## Table of mean nearest-neighbour distance and density for crystals of space group Cmcm that contain silicon

10 crystals of space group Cmcm that contain silicon. Columns: mean nearest-neighbour distance and density. Values calculated with HSE06, run in the unnamed plane-wave code. The mean atomic mass needs no calculation and is given from the formula.

| crystal | mean nearest-neighbour distance (Å) | density (g/cm³) | mean atomic mass (u) |
|---|---|---|---|
| MgSiO3 | 1.839 | 4.12 | 20 |
| HfCo2SiGe | 2.346 | 9.76 | 79 |
| VSi2 | 2.439 | 4.63 | 36 |
| TiSi2 | 2.486 | 4.11 | 35 |
| NbSi2 | 2.514 | 5.57 | 50 |
| TaSi2 | 2.515 | 8.83 | 79 |
| HfSi2 | 2.556 | 8.01 | 78 |
| MoSi2 | 2.565 | 6.27 | 51 |
| ZrSi2 | 2.569 | 4.93 | 49 |
| ScSi2 | 2.573 | 3.37 | 34 |

Mean nearest-neighbour distance versus density: no discernible pattern. MgSiO3 and TiSi2 match closely in density (4.12 g/cm³ vs 4.11 g/cm³) while differing in mean nearest-neighbour distance (1.839 Å vs 2.486 Å). The largest mean nearest-neighbour distance belongs to ScSi2 (2.573 Å) and the smallest to MgSiO3 (1.839 Å).